# Ionisation energy and electron affinity for films that contain germanium

Below you will find 10 films that contain germanium. Their ionisation energy and electron affinity were computed with r2SCAN in GPAW. The geometries come from an earlier relaxation with PBE.

| crystal | crystal structure | film | ionisation energy (eV) | electron affinity (eV) |
|---|---|---|---|---|
| SiGe(11-20) | wurtzite | 3.9 Å, H-capped | 5.711 | 2.4 |
| SiGe3(11-20) | P3m1 | 8.0 Å, H-capped | 4.895 | 3.2 |
| Ge2PbTe3(11-20) | – | 13 Å, Pb at the surface | 4.261 | 3.6 |
| SiGeSn2(110) | C2/m | 12.2 Å, H-capped | 4.899 | 3.8 |
| Ge2SnTe3(11-20) | – | 13 Å, Sn at the surface | 4.210 | 3.9 |
| Ge4H(0001) | – | 13 Å, H-capped, H at the surface | 4.506 | 4.1 |
| GeTe(11-20) | R3m | 16.9 Å | 4.912 | 4.1 |
| ZrGeTe4(110) | Cmc2_1 | 11.5 Å | 4.889 | 4.3 |
| Ge2Sn(10-11) | P-3m1 | 3.5 Å, H-capped | 4.606 | 4.5 |
| Si2GeC(100) | Pmn2_1 | 11.7 Å | 4.904 | 4.8 |

Knowing the ionisation energy of one of these crystals tells you little about its electron affinity. The ionisation energy of SiGe3(11-20) (4.895 eV) is very close to that of ZrGeTe4(110) (4.889 eV). Their electron affinity, 3.2 eV and 4.3 eV, is clearly different. The largest electron affinity in the table belongs to Si2GeC(100) (4.8 eV). The smallest electron affinity belongs to SiGe(11-20) (2.4 eV).